**Band gaps computed for crystals of space group P3m1**

Using VASP 6.6.1 at the HSE06 level, we obtain the band gaps for 16 crystals of space group P3m1. The table below summarizes them. The geometries rest on r2SCAN, with which we relax each crystal before the calculations reported here. Unlike the other columns, the mean atomic mass requires no calculation, since the formula determines it.

| crystal | mean atomic mass (u) | band gap (eV) |
|---|---|---|
| Al6AsP2N3 | 28.40 | 0.00 |
| AlB2SbP2 | 38.72 | 1.05 |
| Al2GaAsP2 | 43.43 | 2.11 |
| Al3SbP2 | 44.11 | 0.89 |
| MgZn7Se2S6 | 52.02 | 2.76 |
| AlGa5As2P4 | 54.11 | 1.15 |
| Zn2BeSe2S | 54.96 | 3.08 |
| Ge3C | 57.48 | 0.00 |
| Ga2BSbAs2 | 70.31 | 1.47 |
| Zn3HgSe2S2 | 77.35 | 1.81 |
| ZnCdHgS3 | 79.09 | 1.52 |
| ZnCd3Se4 | 89.81 | 1.63 |
| Ga4Sb3As | 89.89 | 0.00 |
| AlGaInSb3 | 96.13 | 0.54 |
| MgCd3Te2Se2 | 96.83 | 1.36 |
| ZnHgTeS | 106.41 | 0.59 |

The band gap does not follow the mean atomic mass in any evident way here. Consider AlGa5As2P4 and Zn2BeSe2S. Their mean atomic mass nearly coincides at 54.11 u and 54.96 u, while the band gap takes the distinct values 1.15 eV and 3.08 eV.